### Computed density of states near the Fermi level and work function of films that contain copper

VASP was used to compute the density of states near the Fermi level and work function of 10 films that contain copper with r2SCAN. The table collects the results. These calculations start from structures that were already relaxed with PBEsol.

```
crystal          crystal structure                     film  DOS within 0.2 eV of the Fermi level (states/eV per atom)  work function (eV)
CuO(101)                  P4_2/mmc                    7.6 Å                                                        0.7               5.454
YNiCuSi2(100)                    –   8 Å, Ni at the surface                                                        0.6               4.246
TiNbCu4(110)                  Amm2                    5.7 Å                                                        0.6               3.884
Ca2CuO3(010)                  Immm                    3.8 Å                                                        0.6               3.999
Cu3Sn2Pb3(0001)                  –  11 Å, Cu at the surface                                                        0.5               4.545
MnCu2Sn(001)                  Cmcm                    4.3 Å                                                        0.4               4.437
CuAuSn2(010)                  Imm2                   15.7 Å                                                        0.4               4.606
LiBeCuIr(110)                F-43m                    5.9 Å                                                        0.4               3.867
SrCu2Sb2(100)               P4/nmm                    6.8 Å                                                        0.4               4.137
AlCu4(10-11)                  R-3m                    4.5 Å                                                        0.3               4.369
```

CuO(101) has the largest work function in the table, at 5.454 eV. LiBeCuIr(110) has the smallest, at 3.867 eV. There is no obvious pattern between the density of states near the Fermi level and the work function in these data.